## Table of Fermi velocity and minimum optical phonon frequency: crystals of space group P-3m1

Calculated with PBE in VASP: Fermi velocity and minimum optical phonon frequency of 14 crystals of space group P-3m1.

| crystal | mean Fermi velocity (×10⁵ m/s) | min. optical phonon at Γ (cm⁻¹) |
|---|---|---|
| In2CuAu | 9.592 | 83.8 |
| CuPtSn2 | 8.850 | 93.0 |
| Cu2Pt | 8.055 | 77.0 |
| NiAgSn2 | 7.527 | 93.2 |
| GePb | 7.280 | 14.1 |
| TaMoN2 | 6.019 | 163.3 |
| Nb2W | 4.801 | 145.4 |
| CoNiAs2 | 4.370 | 117.2 |
| Nb2CN | 4.307 | 160.8 |
| HfGe | 4.302 | 86.2 |
| RuW2 | 4.046 | 89.1 |
| CuIr | 3.996 | 73.3 |
| Ru2W | 3.664 | −86.6 |
| Ni2Pd | 2.488 | 91.7 |

No clear link between minimum optical phonon frequency and Fermi velocity appears here. Nearly equal minimum optical phonon frequency (93.0 cm⁻¹ for CuPtSn2, 91.7 cm⁻¹ for Ni2Pd) comes here with clearly different Fermi velocity, 8.850 ×10⁵ m/s against 2.488 ×10⁵ m/s.

Negative entries in the table are imaginary phonon frequencies. A structure with such a mode is not stable in this form.